# Crystals of three elements: effective hole mass, band gap and effective electron mass

Calculated values, WC in GPAW 26.7.0: effective hole mass, band gap and effective electron mass for 21 crystals of three elements, one row per crystal. All geometries come from an earlier relaxation with PBE. Measured band gaps are usually larger than what WC gives.

| crystal | structure | hole mass (mₑ) | band gap (eV) | electron mass (mₑ) |
|---|---|---|---|---|
| Sc3InO6 | Cm | 2.9 | 3.237 | 0.530 |
| ScAlO3 | Cc | 2.7 | 4.272 | 0.625 |
| SiGeO4 | C222_1 | 2.6 | 4.245 | 0.551 |
| LuSbO4 | P2_12_12 | 1.6 | 1.450 | 0.330 |
| Bi2TeS2 | I4_1md | 1.5 | 1.284 | 0.887 |
| CaTiO3 | R3m | 1.3 | 2.376 | 1.088 |
| VTl3Se4 | I-43m | 1.0 | 1.522 | 1.466 |
| Na5LiS6 | Amm2 | 1.0 | 0.656 | 0.372 |
| ZrSn3S8 | R-3m | 0.9 | 0.512 | 0.523 |
| ZnGeCl6 | R-3 | 0.9 | 1.345 | 0.520 |
| BiVO4 | I4_1/amd | 0.9 | 2.559 | 1.182 |
| PbTiO3 | R3m | 0.6 | 2.358 | 1.339 |
| In3SbS4 | I-43m | 0.5 | 0.551 | 0.325 |
| Mg6Te5S | Cm | 0.5 | 1.808 | 0.189 |
| HfSiC2 | P6_3mc | 0.4 | 0.983 | 0.304 |
| NbBiO4 | Cmmm | 0.4 | 1.387 | 0.554 |
| CdZnS2 | P3m1 | 0.4 | 1.143 | 0.130 |
| Pb4Te3Se | P3m1 | 0.4 | 0.927 | 0.266 |
| GaBP2 | I2_12_12_1 | 0.3 | 0.860 | 0.280 |
| Ga5AsP4 | Cm | 0.2 | 1.180 | 0.078 |
| Ga3In2P5 | Imm2 | 0.2 | 0.808 | 0.066 |

The effective electron mass runs from 0.066 mₑ for Ga3In2P5 up to 1.466 mₑ for VTl3Se4. Where the effective electron mass is larger, the effective hole mass is usually larger too. The rule is not strict. One exception is PbTiO3: its effective electron mass is larger than that of LuSbO4 (1.339 mₑ against 0.330 mₑ), yet its effective hole mass is smaller (0.6 mₑ against 1.6 mₑ). Similar effective electron mass, different effective hole mass: Sc3InO6 has 0.530 mₑ and 2.9 mₑ, ZrSn3S8 has 0.523 mₑ and 0.9 mₑ.